We calculated the band gaps of 11 crystals that contain selenium with DD-r2SCANH, running the calculations in the unnamed code. The table gathers the results. The geometry of each crystal comes from an earlier relaxation with HSE06+D3, a separate method. The mean atomic mass was not calculated in the usual sense. You can get it from the formula alone.

| crystal | structure | band gap (eV) | mean atomic mass (u) |
|---|---|---|---|
| ZrSe2 | CdI2 type | 1.089 | 83.1 |
| Zr3Se5S | R3 | 1.229 | 77.8 |
| Ga4Se3S | Cm | 2.483 | 68.5 |
| Ga4Se3S | Pm | 2.503 | 68.5 |
| ZrSeS | P1 | 1.506 | 67.4 |
| Zr3SeS5 | R3 | 1.854 | 57.0 |
| Se2C | P4_2/mnm | 4.485 | 56.7 |
| SeCO | R3m | 7.368 | 35.7 |
| H2SeC4N | P2_1/c | 4.838 | 17.9 |
| H3SeC4 | P2_1/c | 4.397 | 16.3 |
| H4SeCN2 | P-42_1m | 6.321 | 15.4 |

In this table, band gap and mean atomic mass tend to pull against each other, with a larger band gap in most cases pairing with a lower mean atomic mass. Ga4Se3S (Pm) and Zr3SeS5 run against this tendency. Ga4Se3S (Pm) has the larger band gap of the two (2.503 eV and 1.854 eV), while its mean atomic mass is higher (68.5 u and 57.0 u). Group the crystals by whether they contain carbon. The 5 that do have a mean band gap of 5.482 eV, the others one of 1.777 eV.